Table of change in volume per atom, distance to the site's neighbours and substitution energy for sulfur-doped crystals that contain nitrogen

I ran PBEsol calculations in the unnamed code for 10 sulfur-doped crystals that contain nitrogen. The table gives their change in volume per atom, distance to the site's neighbours and substitution energy.

| crystal | crystal structure | defect | change in volume (%) | mean distance to neighbours (Å) | substitution energy (eV) |
|---|---|---|---|---|---|
| B3PC6N2 | P1 | S-doped, cell of 48 atoms | 3.06 | 1.8184 | 4.277 |
| Ti2N | I4_1/amd | S-doped, cell of 30 atoms | 3.40 | 2.2317 | 2.517 |
| TiMoN | Imma | S-doped, cell of 30 atoms | 2.68 | 2.2836 | 2.239 |
| MnCN2 | R-3m | S-doped, cell of 32 atoms | 1.55 | 1.5823 | 2.010 |
| MoN | P6_3/mmc | S-doped, cell of 32 atoms | 2.80 | 2.2940 | 1.966 |
| Sc2GaIn2N5 | Cm | S-doped, cell of 30 atoms | 5.17 | 2.4908 | 1.385 |
| Sc4AlN5 | I4/m | S-doped, cell of 30 atoms | 3.50 | 2.4007 | 1.144 |
| Al2In2PN3 | Cm | S-doped, cell of 32 atoms | 4.10 | 2.3479 | 0.219 |
| Nb4WCN4 | P3m1 | S-doped, cell of 40 atoms | 1.84 | 2.3274 | -0.315 |
| In3P2N | P3m1 | S-doped, cell of 24 atoms | 4.49 | 2.6696 | -2.322 |

Crystals with a larger change in volume per atom mostly have a larger distance to the site's neighbours as well. It is a tendency, not a strict rule. Compare S-doped B3PC6N2 with S-doped Nb4WCN4. S-doped B3PC6N2 has the larger change in volume per atom of the two, 3.06 % against 1.84 %. Its distance to the site's neighbours is still smaller, 1.8184 Å against 2.3274 Å. S-doped Ti2N and S-doped MoN also go against the tendency. With 3.40 % against 2.80 %, S-doped Ti2N has the larger change in volume per atom. Its distance to the site's neighbours of 2.2317 Å is still smaller than the 2.2940 Å of S-doped MoN. For the 3 crystals that contain indium, I get a mean change in volume per atom of 4.59 %. The remaining ones give 2.69 %. The defect energies refer to exchange of atoms with the pure elements. The defects themselves are neutral.